# Point defects in crystals that contain niobium: calculated density of states near the Fermi level, outward shift of the neighbours and maximum shift of a host atom

We calculated the density of states near the Fermi level, outward shift of the neighbours and maximum shift of a host atom of 14 point defects in crystals that contain niobium with PBE, using the unnamed plane-wave code, and the results are collected in the following table.

```
crystal,crystal structure,defect,DOS within 0.4 eV of the Fermi level (states/eV per atom),mean outward shift of neighbours (Å),max. shift of a host atom (Å)
TiNbSiGe,Cm,"Ge vacancy, cell of 31 atoms",0.59,-0.1,0.23
NbCrW2P2,P4mm,"Cr-on-Nb antisite, cell of 24 atoms",0.61,0.0,0.09
Nb4AsP3,C2,"As vacancy, cell of 31 atoms",0.41,0.0,0.06
Hf3NbC4,R-3m,"Nb-on-Hf antisite (site 1 of 2), cell of 32 atoms",0.24,0.0,0.03
HfNbAl6,C2/m,"Nb-on-Hf antisite, cell of 48 atoms",0.26,0.0,0.04
Nb2CrB2,P4/mbm,"Cr vacancy, cell of 29 atoms",0.38,0.0,0.08
Ti5Nb,P6/mmm,"Nb-on-Ti antisite (11-fold site), cell of 36 atoms",1.33,0.0,0.06
TaNbMoSi6,P2,"Nb-on-Si antisite (next to 1 Mo, 3 Nb, 9 Si and 1 Ta), cell of 36 atoms",0.32,0.0,0.13
Nb2AlC,P6_3/mmc,"Nb-on-Al antisite, cell of 32 atoms",0.43,0.0,0.06
NbMo,Cmmm,"Nb-on-Mo antisite, cell of 32 atoms",0.73,0.0,0.03
TiTa2NbC4,R3m,"Nb vacancy, cell of 31 atoms",0.28,0.0,0.07
Hf2TiNb3N6,P3m1,"Ti vacancy, cell of 47 atoms",0.33,0.1,0.09
HfNbCrN3,P3m1,"Cr vacancy, cell of 23 atoms",0.27,0.1,0.14
Nb2CN,Pmm2,"Nb vacancy (next to 4 C and 2 N), cell of 31 atoms",0.46,0.2,0.19
```

Among the crystals considered, the Nb-on-Ti antisite in Ti5Nb has the highest density of states near the Fermi level (1.33 states/eV per atom) and the Nb-on-Hf antisite in Hf3NbC4 the lowest (0.24 states/eV per atom). Within this set, the outward shift of the neighbours does not vary in any consistent way with the density of states near the Fermi level.